# Calculated net spin moment per atom, volume per atom and density of crystals that contain fluorine

This table brings together the net spin moment per atom, volume per atom and density of 15 crystals that contain fluorine. The numbers come from calculations with rev-vdW-DF2 in VASP. One column, the mean atomic mass, is simply worked out from the formula rather than calculated.

```
crystal    structure  net moment per atom (μB)  volume per atom (Å³)  density (g/cm³)  mean atomic mass (u)
CrFeBr3F3         R3                      0.25                  20.2             4.15                    51
NiBrF            R3m                      0.67                  16.9             5.15                    53
NiSiF6        P4/mmm                      0.15                  14.7             2.84                    25
CrMoN3F3          Cm                      0.12                  14.6             3.51                    31
MnSiF6        P4/mmm                      0.58                  14.6             2.80                    25
VFeS2F2         Pmm2                      0.53                  14.4             4.02                    35
Co2OF2          C2/m                      1.20                  14.2             4.01                    34
VMoP2F2        P-6m2                      0.11                  14.1             4.85                    41
CrSb2F12         P-1                      0.27                  13.5             4.28                    35
NiSb2F12         P-1                      0.13                  13.1             4.49                    35
Li2MgCuF6     P4/mmm                      0.09                  12.0             2.98                    22
Co2PF            R3m                      0.50                  12.0             5.82                    42
CuF           I4/mmm                      0.03                  11.9             5.75                    41
Li2Co3F8        R-3m                      0.69                  11.5             3.80                    26
MnOF            Pnma                      1.33                  11.4             4.38                    30
```

At the top of the range, the net spin moment per atom of MnOF is largest, at 1.33 μB. At the bottom sits CuF, with 0.03 μB. We see no clear connection between the net spin moment per atom and the density across these crystals.